With r2SCAN in GPAW, the densities were calculated for 11 crystals of space group Pmmm. The results are listed in the table. Unlike the other columns, the mean atomic mass is taken from the formula. No calculation is needed for it.

| crystal | mean atomic mass (u) | density (g/cm³) |
|---|---|---|
| Ta3NbRu4 | 130.00 | 13.59 |
| Ta3NbC4 | 85.47 | 12.73 |
| ZrTa3C4 | 85.26 | 12.28 |
| Ta2SiGe | 115.65 | 11.87 |
| Hf2TaNbSi4 | 92.90 | 9.31 |
| TiPtSi2 | 74.78 | 8.74 |
| V12AlSn3 | 62.15 | 6.95 |
| Zr2CN | 52.12 | 6.89 |
| Ge3SnTe4 | 105.88 | 6.31 |
| TiVSiGe | 49.88 | 5.75 |
| KAlAgF5 | 33.62 | 3.73 |

On the whole, the mean atomic mass is higher in crystals whose density is higher. The trend is not without exceptions. Against this tendency, the mean atomic mass of ZrTa3C4 (85.26 u) is lower than that of Ge3SnTe4 (105.88 u), although ZrTa3C4 has a higher density (12.28 g/cm³ against 6.31 g/cm³).

Why is Ge3SnTe4 less dense than ZrTa3C4 despite heavier atoms? The volume per atom is 27.867 Å³ for Ge3SnTe4 and 11.528 Å³ for ZrTa3C4. Density equals the mean atomic mass divided by this volume, so the larger volume of Ge3SnTe4 explains the result. Averaged over the 5 crystals that contain tantalum, the density is 11.96 g/cm³. Averaged over the others, it is 6.39 g/cm³. The density ranges from 3.73 g/cm³ for KAlAgF5 to 13.59 g/cm³ for Ta3NbRu4.